Here 8 crystals that contain magnesium appear with their band gap, density and mean nearest-neighbour distance, each computed with TM using VASP 6.6.1.

\begin{tabular}{lrrrr}
\hline
crystal & structure & band gap (eV) & density (g/cm³) & mean nearest-neighbour distance (Å) \\
\hline
MgTe & wurtzite & 2.85 & 3.804 & 2.78 \\
MgAuSb & half-Heusler & 0.00 & 8.560 & 2.79 \\
Mg3ZnTe4 & P-43m & 2.19 & 4.235 & 2.70 \\
MgTe & rock salt & 0.64 & 4.930 & 2.95 \\
MgAgSb & half-Heusler & 0.00 & 6.257 & 2.80 \\
MgO & P4\_2/mnm & 3.40 & 2.709 & 1.95 \\
MgAgP & P4/nmm & 0.00 & 5.252 & 2.61 \\
MgSiAs2 & I-42d & 1.13 & 3.635 & 2.41 \\
\hline
\end{tabular}

The table shows a tendency for the density to decrease as the band gap increases. MgTe (wurtzite) and MgSiAs2 go against this tendency: MgTe (wurtzite) has the larger band gap (2.85 eV against 1.13 eV), yet its density is higher (3.804 g/cm³ against 3.635 g/cm³).